Calculated Debye temperature, band gap and Poisson's ratio of crystals that contain silver

The table below lists the Debye temperature, band gap and Poisson's ratio of 15 crystals that contain silver, all calculated with GFN1-xTB in tblite 0.8.0.

| crystal | elastic Debye temperature (K) | band gap (eV) | Poisson's ratio |
|---|---|---|---|
| AgW3S3 (P6_3/m) | 213.4 | 0.000 | 0.38 |
| Cu3AgBr4 (Pm-3m) | 205.7 | 1.114 | 0.38 |
| Cu3AgCl4 (P-43m) | 188.4 | 1.728 | 0.41 |
| Ag2ICl (R-3m) | 161.5 | 1.503 | 0.40 |
| CuAg3Br4 (Pm-3m) | 159.8 | 1.565 | 0.41 |
| AgCl (rock salt) | 154.9 | 1.878 | 0.43 |
| Cu3AgBr4 (P-43m) | 154.3 | 2.099 | 0.41 |
| AgBr (rock salt) | 152.2 | 1.802 | 0.41 |
| Ag4Br3Cl (Pm-3m) | 147.2 | 1.654 | 0.42 |
| Ag3BrCl2 (Immm) | 135.9 | 1.728 | 0.44 |
| CuAg3Br4 (P-43m) | 125.0 | 2.261 | 0.42 |
| CuAgHgI4 (P222) | 122.9 | 2.944 | 0.29 |
| Ag4BrCl3 (P-43m) | 121.7 | 2.642 | 0.44 |
| AgBr (zinc blende) | 114.0 | 2.607 | 0.43 |
| Ag4Br3Cl (P-43m) | 113.4 | 2.623 | 0.43 |

- The band gap is largest for CuAgHgI4 (2.944 eV) and smallest for AgW3S3 (0.000 eV).
- As a general tendency, where the Debye temperature is higher, the band gap is smaller.
- Compare AgCl with Ag4Br3Cl (Pm-3m). The Debye temperature of AgCl is higher (154.9 K against 147.2 K), while its band gap is larger (1.878 eV against 1.654 eV).